For 16 films that contain lithium, electron affinity, mean nearest-neighbour distance and band gap were computed at the PBE level using VASP 6.6.1 and are summarized in the table.

```json
[
  {"crystal": "Li2CO3(001)", "crystal structure": "C2/c", "film": "11.5 Å", "electron affinity (eV)": 1.0, "mean nearest-neighbour distance (Å)": 1.50, "band gap (eV)": 5.01},
  {"crystal": "LiBC5(010)", "crystal structure": "Amm2", "film": "11.5 Å", "electron affinity (eV)": 4.9, "mean nearest-neighbour distance (Å)": 1.53, "band gap (eV)": 0.28},
  {"crystal": "LiSi2N3(110)", "crystal structure": "Cmc2_1", "film": "13.8 Å", "electron affinity (eV)": 1.8, "mean nearest-neighbour distance (Å)": 1.76, "band gap (eV)": 3.70},
  {"crystal": "LiMnAsO4(100)", "crystal structure": "I-4", "film": "7.5 Å", "electron affinity (eV)": 4.5, "mean nearest-neighbour distance (Å)": 1.78, "band gap (eV)": 1.56},
  {"crystal": "Li2CrO3(001)", "crystal structure": "C2/c", "film": "4.7 Å", "electron affinity (eV)": 2.7, "mean nearest-neighbour distance (Å)": 1.84, "band gap (eV)": 0.72},
  {"crystal": "Li2TaSbO6(11-20)", "crystal structure": "R-3", "film": "10.4 Å", "electron affinity (eV)": 4.9, "mean nearest-neighbour distance (Å)": 1.94, "band gap (eV)": 2.23},
  {"crystal": "LiAgF2(100)", "crystal structure": "Pmn2_1", "film": "9.4 Å", "electron affinity (eV)": 4.8, "mean nearest-neighbour distance (Å)": 1.96, "band gap (eV)": 1.19},
  {"crystal": "LiF(110)", "crystal structure": "rock salt", "film": "4.3 Å", "electron affinity (eV)": 1.2, "mean nearest-neighbour distance (Å)": 1.97, "band gap (eV)": 5.64},
  {"crystal": "Na2LiCo3O6(100)", "crystal structure": "C2/m", "film": "12.6 Å", "electron affinity (eV)": 2.5, "mean nearest-neighbour distance (Å)": 1.98, "band gap (eV)": 0.58},
  {"crystal": "CsLiTeO4(100)", "crystal structure": "I-4", "film": "12.1 Å", "electron affinity (eV)": 4.0, "mean nearest-neighbour distance (Å)": 2.01, "band gap (eV)": 2.68},
  {"crystal": "Li4Cl3F(10-10)", "crystal structure": "–", "film": "14 Å, F at the surface", "electron affinity (eV)": 1.3, "mean nearest-neighbour distance (Å)": 2.18, "band gap (eV)": 5.76},
  {"crystal": "Li4BrCl3(11-20)", "crystal structure": "R-3m", "film": "9.3 Å", "electron affinity (eV)": 1.8, "mean nearest-neighbour distance (Å)": 2.47, "band gap (eV)": 4.58},
  {"crystal": "LiCl(110)", "crystal structure": "rock salt", "film": "20.0 Å", "electron affinity (eV)": 1.6, "mean nearest-neighbour distance (Å)": 2.49, "band gap (eV)": 5.20},
  {"crystal": "LiZnSb(10-10)", "crystal structure": "P6_3mc", "film": "11.6 Å", "electron affinity (eV)": 4.0, "mean nearest-neighbour distance (Å)": 2.66, "band gap (eV)": 0.20},
  {"crystal": "Li2InCuP2(001)", "crystal structure": "–", "film": "7 Å, Li at the surface", "electron affinity (eV)": 2.8, "mean nearest-neighbour distance (Å)": 2.74, "band gap (eV)": 0.67},
  {"crystal": "CsLiBr2(100)", "crystal structure": "P4/nmm", "film": "7.8 Å", "electron affinity (eV)": 1.8, "mean nearest-neighbour distance (Å)": 2.82, "band gap (eV)": 4.07}
]
```

- Li4Cl3F(10-10) has the largest band gap in the table (5.76 eV), and LiZnSb(10-10) has the smallest band gap (0.20 eV).
- In most cases the band gap is smaller where the electron affinity is larger.
- Li2TaSbO6(11-20) deviates from this trend: its electron affinity (4.9 eV) exceeds that of Na2LiCo3O6(100) (2.5 eV), yet its band gap (2.23 eV) is larger than that of Na2LiCo3O6(100) (0.58 eV).
- LiMnAsO4(100) and Li2InCuP2(001) also depart from the trend. LiMnAsO4(100) has the larger electron affinity (4.5 eV against 2.8 eV), but its band gap is larger than that of Li2InCuP2(001) (1.56 eV against 0.67 eV).
- For the subset of 3 crystals that contain chlorine, the mean band gap is 5.18 eV. For the remaining crystals it is 2.19 eV.